**Formation energy and mean nearest-neighbour distance in crystals that contain mercury**

None of the numbers in this table were measured. They are the formation energy and mean nearest-neighbour distance of 13 crystals that contain mercury, computed with PBEsol in VASP 6.6.1. One column is different in kind: the mean atomic mass is simply worked out from the formula of each crystal.

| crystal | structure | formation energy (eV/atom) | mean atomic mass (u) | mean nearest-neighbour distance (Å) |
|---|---|---|---|---|
| AlHgNO | Pmma | -1.11 | 64.39 | 1.8621 |
| Mg2Hg3O5 | Imm2 | -1.21 | 73.04 | 2.0500 |
| ZnHgSe2 | P2 | -0.31 | 105.98 | 2.4910 |
| Cd3Hg2Se5 | I-4m2 | -0.41 | 113.33 | 2.6432 |
| ZnHg4Se5 | R3m | -0.27 | 126.26 | 2.5924 |
| ZnHg3TeS3 | Pmm2 | -0.11 | 111.37 | 2.6549 |
| CdHgSeS | I-4m2 | -0.38 | 106.01 | 2.5690 |
| Mg2Hg2SeS3 | P3m1 | -0.77 | 78.12 | 2.5092 |
| BeHg2SeS2 | I-4m2 | -0.38 | 92.21 | 2.3762 |
| HgPbO3 | Cmcm | -0.64 | 91.16 | 2.2018 |
| MgHg3O4 | P3m1 | -0.81 | 86.26 | 2.1047 |
| Zn2HgSe3 | Immm | -0.28 | 94.71 | 2.6263 |
| LiNdMgHg | F-43m | -0.23 | 94.02 | 3.1223 |

As a rule of thumb, the formation energy follows the mean nearest-neighbour distance here. A crystal whose mean nearest-neighbour distance is larger mostly has a formation energy that is higher. The tendency does not hold everywhere. Compared with ZnHgSe2, Cd3Hg2Se5 has a larger mean nearest-neighbour distance (2.6432 Å against 2.4910 Å) but a lower formation energy (-0.41 eV/atom against -0.31 eV/atom).

ZnHgSe2 and Mg2Hg2SeS3 are a near match in mean nearest-neighbour distance (2.4910 Å and 2.5092 Å) but not in formation energy, which is -0.31 eV/atom for ZnHgSe2 and -0.77 eV/atom for Mg2Hg2SeS3. Of all the crystals in the table, LiNdMgHg has the largest mean nearest-neighbour distance, at 3.1223 Å, and AlHgNO has the smallest, at 1.8621 Å.